The following data cover 15 crystals that contain calcium. Their shear modulus, Debye temperature and density were calculated with MACE-MPA-0, using MACE.

```
crystal                    shear modulus (GPa)  elastic Debye temperature (K)  density (g/cm³)
Sr3Ca5 (I4/mmm)                           6.42                         163.55              2.1
CaLi6Cl8 (Fm-3m)                         17.74                         359.16              2.1
CaMg9Fe2 (P6/mmm)                        20.13                         345.93              2.4
Ca2MgS3 (Immm)                           40.04                         466.97              2.6
CaLi4ZnSn2 (R-3m)                        10.17                         200.03              3.9
CaLiZn2 (F-43m)                           7.36                         173.96              3.9
CaTiAl2O6 (P4/mmm)                      114.83                         823.83              4.0
SrCaCd2 (Heusler)                        16.10                         194.51              4.7
CaZrPI (R3m)                             25.00                         258.42              4.8
CaZn6O7 (Imm2)                           33.36                         370.23              4.9
CaLa2MnO6 (R-3)                          39.86                         369.60              5.8
CaNi3C (Pm-3m)                           40.62                         373.91              6.1
CaZr2PbO6 (Cmmm)                         75.66                         480.67              6.2
CaTaO3 (cubic perovskite)                56.75                         409.97              6.9
CaHfTa2O8 (P2)                           55.23                         382.94              7.7
```

Where the density is higher, the shear modulus is generally higher too. SrCaCd2 is an exception: its density is higher than that of Ca2MgS3 (4.7 g/cm³ against 2.6 g/cm³), yet its shear modulus is lower (16.10 GPa against 40.04 GPa). Another exception is found for CaLa2MnO6 and CaTiAl2O6. Of the two, CaLa2MnO6 has the higher density, at 5.8 g/cm³ against 4.0 g/cm³, but its shear modulus (39.86 GPa) is lower than that of CaTiAl2O6 (114.83 GPa).